### Selected films with (111) faces: calculated surface energy and mean nearest-neighbour distance

This table contains calculated surface energy and mean nearest-neighbour distance for 11 films with (111) faces. Method: PET-OMAD-S. Code: UPET.

```
crystal     crystal structure    film  surface energy (J/m²)  mean nearest-neighbour distance (Å)
K(111)                    bcc  16.8 Å                   0.11                                 4.41
Zr3Al(111)         Cu3Au type   5.1 Å                   1.62                                 2.89
Au(111)                   fcc   9.3 Å                   0.96                                 2.88
CaCl2(111)           fluorite   7.6 Å                   0.18                                 2.85
Al(111)                   fcc  11.7 Å                   0.95                                 2.84
Pd(111)                   fcc   4.5 Å                   1.58                                 2.74
Al3Cu(111)         Cu3Au type   6.7 Å                   0.88                                 2.67
Nb(111)                   bcc   4.8 Å                   2.56                                 2.59
Ir2P(111)        antifluorite  12.9 Å                   2.29                                 2.38
CdF2(111)            fluorite  15.6 Å                   0.40                                 2.33
Cu2O(111)               Pn-3m   7.5 Å                   0.87                                 1.83
```

The surface energy ranges from 0.11 J/m² for K(111) to 2.56 J/m² for Nb(111). No trend linking surface energy to mean nearest-neighbour distance is evident in the data.